Chlorine-doped crystals: distance to the site's neighbours, change in volume per atom and maximum gap near the Fermi level

For each of 12 chlorine-doped crystals, the table gives distance to the site's neighbours, change in volume per atom and maximum gap near the Fermi level. The values come from calculations with PBE, carried out in GPAW.

| crystal | crystal structure | defect | mean distance to neighbours (Å) | change in volume (%) | max. gap near the Fermi level (eV) |
|---|---|---|---|---|---|
| Pb2SeS | R-3m | Cl-doped, cell of 28 atoms | 3.210 | 0.432 | 0.49 |
| ZnCd3Te4 | P-43m | Cl-doped, cell of 32 atoms | 2.889 | 0.363 | 0.64 |
| Cd2SeS | P-4m2 | Cl-doped, cell of 32 atoms | 2.847 | 1.371 | 0.68 |
| Cu3AsS4 | Pmn2_1 | Cl-doped, cell of 32 atoms | 2.544 | 1.411 | 1.07 |
| Li2CdSnS4 | Pmn2_1 | Cl-doped, cell of 32 atoms | 2.622 | 1.446 | 1.12 |
| SnS2 | Fd-3m | Cl-doped, cell of 24 atoms | 2.808 | 1.045 | 1.13 |
| ZnS | P6_3mc | Cl-doped, cell of 48 atoms | 2.584 | 1.742 | 1.70 |
| LiGaS2 | I-42d | Cl-doped, cell of 32 atoms | 2.524 | 1.536 | 2.34 |
| Li2S | Immm | Cl-doped, +3.6% biaxial strain in the (110) plane, cell of 48 atoms | 2.721 | 0.160 | 3.05 |
| CsK3Br4 | Im-3m | Cl-doped, cell of 32 atoms | 3.532 | -0.816 | 3.87 |
| NaBr | rock salt | Cl-doped, cell of 32 atoms | 2.934 | -1.016 | 4.10 |
| Na2BrF | P4/mmm | Cl-doped, cell of 32 atoms | 2.687 | -1.587 | 4.57 |

The largest change in volume per atom in the table belongs to Cl-doped ZnS (1.742 %), the smallest change in volume per atom to Cl-doped Na2BrF (-1.587 %). A larger distance to the site's neighbours mostly goes with a smaller change in volume per atom in this set. Against the trend, Cl-doped Pb2SeS, although its distance to the site's neighbours (3.210 Å) is larger than that of Cl-doped Na2BrF (2.687 Å), has a change in volume per atom of 0.432 %, which is larger than the -1.587 % of Cl-doped Na2BrF. Cl-doped Li2S and Cl-doped Na2BrF have nearly the same distance to the site's neighbours (2.721 Å and 2.687 Å), but their change in volume per atom differs clearly: 0.160 % and -1.587 %. For the 3 entries that contain bromine, the mean change in volume per atom is -1.140 %, compared with 1.056 % for all other entries.